Results: band gap and surface energy for films that contain hydrogen

This table holds the band gap and surface energy of 10 films that contain hydrogen, calculated with PBE in ABINIT.

| crystal | crystal structure | film | band gap (eV) | surface energy (J/m²) |
|---|---|---|---|---|
| KBH4(001) | F-43m | 10.0 Å | 5.759 | 0.10 |
| RbH(001) | rock salt | 6.0 Å | 2.803 | 0.11 |
| Cs3HBr2(11-20) | P-6m2 | 7.3 Å | 2.222 | 0.14 |
| Li2PdH4(101) | I4/mmm | 7.4 Å | 1.992 | 0.19 |
| SrH2(111) | fluorite | 10.2 Å | 1.673 | 0.30 |
| BaHCl(100) | P4/nmm | 11.1 Å | 3.470 | 0.41 |
| CaHCl(11-20) | P6_3/mmc | 7.7 Å | 3.316 | 0.47 |
| AlH3(11-20) | R-3c | 6.7 Å | 2.277 | 0.58 |
| CaH2(010) | Pnma | 7.1 Å | 3.158 | 0.63 |
| LiH(110) | rock salt | 11.4 Å | 3.077 | 0.72 |

Of all entries, LiH(110) comes out with the highest surface energy (0.72 J/m²). The lowest surface energy is that of KBH4(001), at 0.10 J/m². In this set, knowing the band gap of a crystal tells me little about its surface energy.